Table of band gap, surface energy and electron affinity for films that contain antimony

For 9 films that contain antimony we calculated the band gap, surface energy and electron affinity with PBEsol, using VASP 6.6.1, and the results are collected in the following table.

```
crystal             crystal structure    film  band gap (eV)  surface energy (J/m²)  electron affinity (eV)
CuSbS2(100)                      Pnma   9.0 Å          0.323                  0.447                    4.82
Al3Ga2SbAs4(11-20)                R3m   8.1 Å          0.843                  0.678                    4.23
Al3GaSb3P(010)                     Cm   8.5 Å          0.724                  0.604                    4.24
InSb(10-10)                  wurtzite  11.9 Å          0.560                  0.382                    3.99
GaIn2SbAs2(010)                  Imm2  12.9 Å          0.524                  0.562                    4.05
AlInBSb3(010)                      Cm   8.3 Å          0.252                  0.513                    4.41
BSbO4(100)                        I-4   9.6 Å          2.404                  1.133                    4.20
In5SbAs2P2(100)                 I-4m2   8.6 Å          0.682                  0.538                    4.07
GaSb(10-10)                  wurtzite   7.5 Å          0.466                  0.467                    4.09
```

The highest surface energy belongs to BSbO4(100) (1.133 J/m²). The lowest surface energy belongs to InSb(10-10) (0.382 J/m²). As a rule of thumb for this table, the surface energy is higher in crystals whose band gap is larger. Not every pair fits. InSb(10-10) has a band gap of 0.560 eV and AlInBSb3(010) one of 0.252 eV, so the band gap of InSb(10-10) is larger, but the surface energy of InSb(10-10) is lower: 0.382 J/m², compared with 0.513 J/m² for AlInBSb3(010).